The table lists the effective hole mass and band gap of 11 crystals that contain lead, calculated with GLLB-SC in GPAW 26.7.0. Prior to these calculations, all structures were relaxed using PBEsol. The mean atomic mass requires no calculation beyond the formula and is given for reference.

```json
[
  {"crystal": "WMoPb2O8 (I-4)", "hole mass (mₑ)": 1.448, "band gap (eV)": 4.09, "mean atomic mass (u)": 68.52},
  {"crystal": "ZrTiPb2O6 (I4mm)", "hole mass (mₑ)": 0.642, "band gap (eV)": 3.98, "mean atomic mass (u)": 64.95},
  {"crystal": "ZnPbSeS (R3m)", "hole mass (mₑ)": 0.682, "band gap (eV)": 1.86, "mean atomic mass (u)": 95.90},
  {"crystal": "ZnPbSe2 (P3m1)", "hole mass (mₑ)": 0.491, "band gap (eV)": 1.34, "mean atomic mass (u)": 107.63},
  {"crystal": "SnPb2TeSe2 (I4mm)", "hole mass (mₑ)": 0.173, "band gap (eV)": 0.45, "mean atomic mass (u)": 136.44},
  {"crystal": "Hg3PbTe2Se2 (Cm)", "hole mass (mₑ)": 0.761, "band gap (eV)": 0.72, "mean atomic mass (u)": 152.76},
  {"crystal": "Cd3PbTe2Se2 (Cm)", "hole mass (mₑ)": 0.553, "band gap (eV)": 1.57, "mean atomic mass (u)": 119.70},
  {"crystal": "ZrPbSeO2 (P4/mmm)", "hole mass (mₑ)": 0.194, "band gap (eV)": 1.87, "mean atomic mass (u)": 81.88},
  {"crystal": "Si3PbC4 (Amm2)", "hole mass (mₑ)": 0.398, "band gap (eV)": 1.46, "mean atomic mass (u)": 42.44},
  {"crystal": "ZrGePb2N4 (Cm)", "hole mass (mₑ)": 0.966, "band gap (eV)": 3.19, "mean atomic mass (u)": 79.29},
  {"crystal": "PbCO3 (Pnma)", "hole mass (mₑ)": 1.496, "band gap (eV)": 5.68, "mean atomic mass (u)": 53.44}
]
```

Band gap and effective hole mass broadly go together in this set, with a larger band gap usually matched by a larger effective hole mass. ZrPbSeO2 and Hg3PbTe2Se2 run against this tendency. The band gap of ZrPbSeO2 is larger (1.87 eV against 0.72 eV), yet its effective hole mass is smaller (0.194 mₑ against 0.761 mₑ). In terms of effective hole mass, PbCO3 (1.496 mₑ) and SnPb2TeSe2 (0.173 mₑ) mark the two ends of the range. These results do not indicate whether each crystal can actually be prepared. Some of the crystals exist only in calculations.